### Calculated values: energy above the bulk, mean nearest-neighbour distance, density of states near the Fermi level and band gap of single layers that contain oxygen

This table gives calculated energy above the bulk, mean nearest-neighbour distance, density of states near the Fermi level and band gap for 7 single layers that contain oxygen. The calculations used PBE+D3(BJ) and were run in GPAW 26.7.0.

```
crystal  energy above the bulk (J/m²)  mean nearest-neighbour distance (Å)  DOS within 0.2 eV of the Fermi level (states/eV per atom)  band gap (eV)
NbSeO                           0.502                                2.261                                                      1.217           0.00
NbWO4                           0.470                                2.036                                                      0.337           0.00
TaNbO4                          0.450                                2.026                                                      0.513           0.00
TiBrO                           0.334                                2.181                                                      0.530           0.00
CoO2                            0.314                                1.878                                                      0.711           0.00
MnCo2O6                         0.306                                1.884                                                      0.735           0.00
FeCoO4                          0.281                                1.883                                                      0.573           0.00
```

Across the table, the mean nearest-neighbour distance is usually larger where the energy above the bulk is higher. The tendency does not hold for NbWO4 and TiBrO: NbWO4 has the higher energy above the bulk of the two, 0.470 J/m² against 0.334 J/m², but its mean nearest-neighbour distance, 2.036 Å, is smaller than that of TiBrO, 2.181 Å.